Density of states near the Fermi level and lattice parameter c of crystals of space group P2/m that contain molybdenum

The table lists density of states near the Fermi level and lattice parameter c for 7 crystals of space group P2/m that contain molybdenum, all calculated with LDA in GPAW 26.7.0.

| crystal | DOS within 0.2 eV of the Fermi level (states/eV per atom) | c (Å) |
|---|---|---|
| NbVMo2 | 0.69 | 5.13 |
| TiNbMo2 | 1.11 | 5.21 |
| NbWMo2 | 0.46 | 5.22 |
| TaNbMo2 | 0.61 | 5.26 |
| Nb2WMo | 0.58 | 5.27 |
| MoTeSe2C2 | 0.33 | 7.00 |
| TaMo5 | 0.51 | 7.67 |

The lattice parameter c and the density of states near the Fermi level tend to move in opposite directions: a crystal whose lattice parameter c is larger usually has a lower density of states near the Fermi level. Compare Nb2WMo with NbWMo2: Nb2WMo has the larger lattice parameter c, 5.27 Å against 5.22 Å, and still its density of states near the Fermi level (0.58 states/eV per atom) is higher than that of NbWMo2 (0.46 states/eV per atom).